PET-OMat-S calculations in UPET gave the distance to the site's neighbours, change in volume per atom and substitution energy listed here for 11 boron-doped crystals.

```
crystal	crystal structure	defect	mean distance to neighbours (Å)	change in volume (%)	substitution energy (eV)
Sn	diamond	B-doped, cell of 32 atoms	2.36	-4.5	1.553
ZnGeN2	Pna2_1	B-doped, cell of 32 atoms	1.63	-3.6	0.157
SiGeSn	P3m1	B-doped, cell of 36 atoms	2.25	-2.3	1.429
Co3CuN	Pm-3m	B-doped, cell of 40 atoms	1.89	0.3	0.809
Ta2NbC3	I4/mmm	B-doped, cell of 30 atoms	2.26	0.5	-0.095
TaC	P6_3mc	B-doped, cell of 32 atoms	2.16	0.6	1.144
W3MoN4	Cm	B-doped, cell of 24 atoms	2.21	0.7	-0.909
Zr5Al2C3	R-3m	B-doped, cell of 30 atoms	2.37	0.8	1.115
Si4GeC3	I-42m	B-doped, cell of 32 atoms	2.02	1.0	0.235
Si7C	P-43m	B-doped, cell of 32 atoms	2.10	1.1	-0.731
GeSiC2	P-4m2	B-doped, cell of 32 atoms	1.96	1.6	1.683
```

In this table, change in volume per atom and distance to the site's neighbours show no clear relation. The distance to the site's neighbours ranges from 1.63 Å for B-doped ZnGeN2 to 2.37 Å for B-doped Zr5Al2C3. The energies given are for neutral defects whose atoms are exchanged with the pure elements.